Crystals that contain oxygen: net spin moment per atom and density of states near the Fermi level

The net spin moment per atom and density of states near the Fermi level of 15 crystals that contain oxygen were computed with PW91 in SIESTA 5.4.2. The table collects the results. Before these calculations, the structures were relaxed with PBEsol.

\begin{tabular}{lrrr}
\hline
crystal & structure & net moment per atom (μB) & DOS within 0.2 eV of the Fermi level (states/eV per atom) \\
\hline
VSnO4 & Cmmm & 0.17 & 0.2 \\
CaFeO3 & cubic perovskite & 0.69 & 0.2 \\
SrFeO3 & cubic perovskite & 0.69 & 0.2 \\
GaInCuO4 & R3m & 0.14 & 0.3 \\
VWO5 & Amm2 & 0.11 & 0.3 \\
Y2Mn2S3O3 & P-4m2 & 0.76 & 0.4 \\
Y2V2S3O3 & P-4m2 & 0.38 & 0.4 \\
BaFe2SnO6 & P4/mmm & 0.66 & 0.4 \\
In2CuSnO6 & P-6m2 & 0.00 & 0.5 \\
BaZrFe2O6 & P4/mmm & 0.52 & 0.5 \\
V2AlGaO6 & R3 & 0.40 & 0.5 \\
CdCu2SnO4 & P-3m1 & 0.00 & 0.6 \\
FeO & rock salt & 2.00 & 0.6 \\
Y2Co2S3O3 & P-4m2 & 0.13 & 0.6 \\
Y2Fe2S3O3 & P-4m2 & 0.47 & 0.7 \\
\hline
\end{tabular}

Averaged over the 6 crystals that contain iron, the net spin moment per atom is 0.84 μB. The other crystals average 0.23 μB. In this set, the density of states near the Fermi level does not follow the net spin moment per atom in any clear way.